## Calculated surface energy, mean nearest-neighbour distance and density of states near the Fermi level of films that contain silicon

I ran PBEsol calculations in the unnamed plane-wave code for 8 films that contain silicon. The table gives the resulting surface energy, mean nearest-neighbour distance and density of states near the Fermi level for each of them.

| crystal | crystal structure | film | surface energy (J/m²) | mean nearest-neighbour distance (Å) | DOS within 0.2 eV of the Fermi level (states/eV per atom) |
|---|---|---|---|---|---|
| VW3Si6Ge2(100) | C2/m | 11.8 Å | 2.4 | 2.547 | 0.580 |
| TiReSi(10-10) | P-62m | 13.7 Å | 3.0 | 2.480 | 0.572 |
| MoSiGe(110) | I4mm | 11.5 Å | 2.2 | 2.565 | 0.537 |
| TiSiGe(100) | C2/c | 10.6 Å | 1.8 | 2.547 | 0.518 |
| NiPtSiGe(010) | P2_1/m | 7.1 Å | 1.7 | 2.308 | 0.516 |
| CoNiSi4(11-20) | R-3m | 3.8 Å | 1.7 | 2.277 | 0.498 |
| HfNiSi2(100) | Pmn2_1 | 7.7 Å | 1.6 | 2.405 | 0.380 |
| Pt4SiGe(100) | C2/m | 13.3 Å | 1.4 | 2.426 | 0.262 |

No crystal in the table has a density of states near the Fermi level above that of VW3Si6Ge2(100) (0.580 states/eV per atom) or below that of Pt4SiGe(100) (0.262 states/eV per atom). I see a tendency for surface energy and density of states near the Fermi level to go up together, with some exceptions. There are exceptions, such as TiReSi(10-10) and VW3Si6Ge2(100): TiReSi(10-10) has the higher surface energy (3.0 J/m² against 2.4 J/m²), yet its density of states near the Fermi level is lower (0.572 states/eV per atom against 0.580 states/eV per atom).